# Band gap and effective electron mass across a set of crystals of space group P1

In the unnamed code, with PBE, the band gap and effective electron mass were calculated for 9 crystals of space group P1, and the table reports the results. Mean atomic masses in the table follow directly from the formulas and are not results of the calculations.

| crystal | band gap (eV) | mean atomic mass (u) | electron mass (mₑ) |
|---|---|---|---|
| Ca2Al7GaO14 | 3.769 | 23 | 0.4 |
| Si9Ge3N16 | 3.733 | 25 | 0.5 |
| Sc2Al3CuO8 | 1.891 | 26 | 0.5 |
| Mg4SiGe3N8 | 2.580 | 28 | 0.3 |
| LuYAl6O12 | 3.887 | 31 | 0.4 |
| AlInSiGeO7 | 2.805 | 32 | 0.4 |
| Y2AlGa2InN6 | 2.111 | 45 | 0.4 |
| Ga2TeS2 | 1.046 | 66 | 0.2 |
| SiSn3Se7S | 1.532 | 81 | 0.3 |

Crystals with a higher mean atomic mass mostly have a smaller band gap. An exception is AlInSiGeO7 against Sc2Al3CuO8: AlInSiGeO7 has the higher mean atomic mass of the two (32 u against 26 u), yet its band gap of 2.805 eV is larger than that of Sc2Al3CuO8 (1.891 eV). Averaged over the 4 crystals that contain oxygen, the band gap comes to 3.088 eV. For the others the mean is 2.200 eV.